## Crystals that contain oxygen: density and mean nearest-neighbour distance

Below you find the density and mean nearest-neighbour distance of 20 crystals that contain oxygen. None of these values were measured. They were calculated with SevenNet-l3i5+D3(BJ) in SevenNet. The mean atomic mass is not a calculated result. It follows directly from the chemical formula.

```
crystal	density (g/cm³)	mean nearest-neighbour distance (Å)	mean atomic mass (u)
H2O (P4_2nm)	1.6	0.992	6.00
TiO2 (P6_3/mmc)	1.8	1.816	26.62
TiGeO4 (F-43m)	2.2	1.757	30.75
SiCO4 (C222_1)	2.8	1.429	17.35
Si2SnO6 (C222)	3.1	1.656	30.10
BaCaSO (R3m)	4.3	2.696	56.37
Sc3GaO6 (R3)	4.4	2.015	30.06
MgZnO2 (P-6m2)	4.5	2.009	30.42
Sc2TiGeO7 (Cmc2_1)	4.5	1.903	29.31
Mg2ZnO3 (P2_1/m)	4.7	2.108	27.00
KAgO2 (P2_1/c)	4.9	2.182	44.74
Sr2ScNbO6 (Amm2)	5.0	2.111	40.91
ScInCu2O4 (C2/m)	5.5	1.915	43.86
AlGaCu2O4 (P2/m)	5.7	1.884	35.97
Ba2ZrTiO6 (P4/mmm)	6.0	2.195	50.97
SnO2 (CdI2 type)	6.3	2.117	50.24
Ga2O3 (R-3c)	6.3	1.940	37.49
SrTi2PbO6 (P4mm)	6.6	2.050	48.65
LaScTa2O8 (I-4)	7.5	1.967	56.15
Ba2ZrHf2TiPb2O12 (Fmmm)	8.1	2.208	68.86
```

There is a tendency in the table. Crystals with a larger mean nearest-neighbour distance generally show a higher mean atomic mass. It holds for most crystals, but not necessarily for all. The trend has exceptions, and Mg2ZnO3 and ScInCu2O4 are one example. Mg2ZnO3 has a larger mean nearest-neighbour distance than ScInCu2O4 (2.108 Å versus 1.915 Å). Still, the mean atomic mass of Mg2ZnO3 is lower (27.00 u versus 43.86 u). Likewise, Sr2ScNbO6 and LaScTa2O8 do not fit the tendency. The mean nearest-neighbour distance of Sr2ScNbO6, 2.111 Å, is larger than the 1.967 Å of LaScTa2O8. Even so, Sr2ScNbO6 has the lower mean atomic mass. Its value is 40.91 u, while LaScTa2O8 has 56.15 u.